Computed bulk modulus, formation energy and elastic constant C44, crystals that contain hydrogen

The data set covers 6 crystals that contain hydrogen. Their bulk modulus, formation energy and elastic constant C44 are computed values, from PET-OMat-S calculations run in UPET 0.3.1.

```
crystal           bulk modulus (GPa)  formation energy (eV/atom)  C44 (GPa)
Li2PdH4 (I4/mmm)                  32                       −0.34        8.2
VHI (P6_3/mmc)                    39                        0.07        9.3
BaInCuH6 (F-43m)                  49                       −0.05       29.3
LiCu2H6 (P321)                    60                        0.17       24.2
ScH2 (fluorite)                   94                       −0.69       66.8
VAlHN2 (P-6m2)                   189                       −0.43       37.2
```

The values of elastic constant C44 span from 8.2 GPa (Li2PdH4) up to 66.8 GPa (ScH2). In most cases, the entries with a higher bulk modulus are also those with a higher elastic constant C44. The trend does not hold for LiCu2H6 and BaInCuH6. Although LiCu2H6 has the higher bulk modulus of the two (60 GPa versus 49 GPa), its elastic constant C44 of 24.2 GPa is lower than that of BaInCuH6 (29.3 GPa).